**Mean nearest-neighbour distance, maximum atomic spin moment and density of crystals of four elements**

The rows hold 7 crystals of four elements. Their mean nearest-neighbour distance, maximum atomic spin moment and density are calculated values, obtained with r2SCAN in VASP. The mean atomic mass is not a calculated result. It follows from the formula.

| crystal | structure | mean nearest-neighbour distance (Å) | max. spin moment of an atom (μB) | mean atomic mass (u) | density (g/cm³) |
|---|---|---|---|---|---|
| NbIr2MoSi2 | Pmn2_1 | 2.458 | 0.799 | 105 | 11.99 |
| V4W4Si3Sn | P-43m | 2.553 | 1.695 | 95 | 8.84 |
| TiRuPb4O8 | Cmmm | 2.127 | 1.416 | 79 | 9.23 |
| AlFe6SnC2 | Fm-3m | 2.083 | 2.065 | 50 | 7.36 |
| FeRuSb2O6 | R3 | 2.001 | 3.966 | 50 | 6.36 |
| TiV2WO8 | Pm | 1.902 | 1.644 | 38 | 6.09 |
| NaFeAs2O6 | R3 | 1.852 | 4.079 | 32 | 4.38 |

Crystals with a higher mean atomic mass tend to have a larger mean nearest-neighbour distance. NbIr2MoSi2 and V4W4Si3Sn go against this. NbIr2MoSi2 has the higher mean atomic mass (105 u against 95 u) but the smaller mean nearest-neighbour distance (2.458 Å against 2.553 Å). No crystal in the table exceeds V4W4Si3Sn in mean nearest-neighbour distance, at 2.553 Å. None falls below NaFeAs2O6, at 1.852 Å.